**Density of states near the Fermi level and net spin moment per atom of crystals that contain selenium**

The table lists 7 crystals that contain selenium together with their density of states near the Fermi level and net spin moment per atom, as calculated with WC in FLEUR. For the geometry, we relied on structures relaxed earlier with PBE. The mean atomic mass is not a calculated result. It follows directly from the formula.

```
crystal  structure  DOS within 0.2 eV of the Fermi level (states/eV per atom)  net moment per atom (μB)  mean atomic mass (u)
CrSe      wurtzite                                                        0.7                       2.0                  65.5
PtMoSe4       Cmmm                                                        0.8                       0.1                 101.2
HoSe     rock salt                                                        8.5                       1.6                 122.0
VMoSe4        Cmmm                                                        0.9                       0.1                  77.1
CrSe     NiAs type                                                        0.6                       1.9                  65.5
MnCrSe2     P4/mmm                                                        0.5                       2.1                  66.2
VSe      NiAs type                                                        0.8                       1.1                  65.0
```

The 3 crystals that contain chromium have a mean net spin moment per atom of 2.0 μB, compared with 0.7 μB for the rest. Where the density of states near the Fermi level is higher, the net spin moment per atom is usually smaller. A case that breaks the pattern is HoSe next to PtMoSe4. Its density of states near the Fermi level is higher, 8.5 states/eV per atom compared with 0.8 states/eV per atom, and still its net spin moment per atom is larger, 1.6 μB compared with 0.1 μB.